Calculated formation energy, mean nearest-neighbour distance and density for crystals of four elements

The table holds calculated formation energy, mean nearest-neighbour distance and density. It covers 9 crystals of four elements. The calculations used PBE+D3(BJ) in the unnamed code. Unlike the other columns, the mean atomic mass follows from the formula.

```
crystal,formation energy (eV/atom),mean nearest-neighbour distance (Å),mean atomic mass (u),density (g/cm³)
ScInCS (P3m1),-0.3712,2.213,50.96,4.14
ZrTiSe2S2 (P-3m1),-1.3899,2.551,60.19,4.70
In6Te2Se3S (Cm),-0.4218,2.657,101.09,5.43
YVTe2Se2 (P-6m2),-0.7115,2.778,92.17,6.04
Cr2SiGeTe6 (R3),-0.1753,2.553,97.03,6.09
Zr2AlPd3Cl2 (I-4m2),-0.8864,2.588,74.95,6.25
Ba2NbAlO6 (Fm-3m),-3.0302,2.146,49.05,6.42
Mo2TeSeS2 (P3m1),-0.7004,2.490,77.10,6.58
Mo2TeSe2S (P3m1),-0.6319,2.521,84.92,7.02
```

The mean nearest-neighbour distance does not predict the density here. No clear tendency is visible. The highest density belongs to Mo2TeSe2S, at 7.02 g/cm³. The lowest density belongs to ScInCS, at 4.14 g/cm³.